We calculate the mean nearest-neighbour distance, surface energy and band gap of 8 films with (11-20) faces with PBEsol, using VASP, and collect the results in the table below.

```
crystal          crystal structure   film  mean nearest-neighbour distance (Å)  surface energy (J/m²)  band gap (eV)
Bi4Te3(11-20)                 R-3m  4.5 Å                                 2.95                    0.3            0.0
AlInSbAs(11-20)               P3m1  8.6 Å                                 2.54                    0.5            1.2
Al2BiAs(11-20)                P3m1  8.5 Å                                 2.52                    0.4            1.0
PtTeSe(11-20)                 P3m1  9.8 Å                                 2.50                    0.9            0.0
Ga2SbP(11-20)                 P3m1  6.1 Å                                 2.41                    0.5            0.3
Ga5As2P3(11-20)                R3m  7.8 Å                                 2.36                    0.8            1.0
Ti2O(11-20)              CdI2 type  7.4 Å                                 2.01                    2.4            0.0
TaCuO3(11-20)                 R-3c  7.8 Å                                 1.88                    1.1            1.4
```

In most cases, a larger mean nearest-neighbour distance goes together with a lower surface energy. One departure is seen for AlInSbAs(11-20), whose mean nearest-neighbour distance of 2.54 Å is larger than the 2.52 Å of Al2BiAs(11-20), while its surface energy of 0.5 J/m² is higher than the 0.4 J/m² of Al2BiAs(11-20). The mean nearest-neighbour distance ranges from 1.88 Å for TaCuO3(11-20) to 2.95 Å for Bi4Te3(11-20).